**Table of mean nearest-neighbour distance, electronic permittivity and lattice parameter c for crystals of space group P-31m**

For 6 crystals of space group P-31m, mean nearest-neighbour distance, electronic permittivity and lattice parameter c were calculated with PBE+D3(BJ) in Quantum ESPRESSO and are tabulated below.

| crystal | mean nearest-neighbour distance (Å) | electronic relative permittivity | c (Å) |
|---|---|---|---|
| SbI3 | 3.034 | 7.72 | 6.87 |
| BiI3 | 3.094 | 6.84 | 6.92 |
| BiBr3 | 2.889 | 4.94 | 6.42 |
| BiCl3 | 2.741 | 3.96 | 6.01 |
| MgCd2Cl6 | 2.551 | 3.30 | 5.86 |
| Mg2CdCl6 | 2.529 | 3.10 | 5.87 |

The lattice parameter c spans from 5.86 Å for MgCd2Cl6 to 6.92 Å for BiI3. A larger mean nearest-neighbour distance mostly goes with a larger lattice parameter c. Compared with Mg2CdCl6, MgCd2Cl6 has a larger mean nearest-neighbour distance (2.551 Å, 2.529 Å) and still a smaller lattice parameter c (5.86 Å, 5.87 Å). Averaged over the 3 crystals that contain chlorine, the lattice parameter c is 5.91 Å. For the rest it is 6.74 Å.